## Computed elastic constant C12 and Debye temperature in crystals that contain nitrogen

This table summarizes calculated values of elastic constant C12 and Debye temperature for 11 crystals that contain nitrogen. Each value comes from PET-OMAD-S, as implemented in UPET 0.3.1.

| crystal | C12 (GPa) | elastic Debye temperature (K) |
|---|---|---|
| BN (zinc blende) | 191.56 | 1775.31 |
| Y2Sc2AlN5 (I4/mmm) | 60.79 | 747.71 |
| Sc4InN5 (R-3m) | 105.95 | 723.65 |
| TaNb2N3 (R32) | 177.40 | 639.30 |
| ScAl2Ga3N6 (P-4m2) | 63.01 | 602.38 |
| TiTaN2 (P-6) | 203.89 | 586.93 |
| Zr3Ta2Nb2N7 (R3m) | 158.73 | 538.48 |
| Hf2TaC2N (P3m1) | 139.53 | 506.37 |
| Al3GaIn4N8 (P3m1) | 112.19 | 492.89 |
| Hf4AlN3 (P6_3/mmc) | 108.46 | 426.24 |
| InN (wurtzite) | 102.50 | 355.21 |

The highest elastic constant C12 in the table belongs to TiTaN2 (203.89 GPa), and the lowest to Y2Sc2AlN5 (60.79 GPa). There is no evident connection here between the Debye temperature and the elastic constant C12.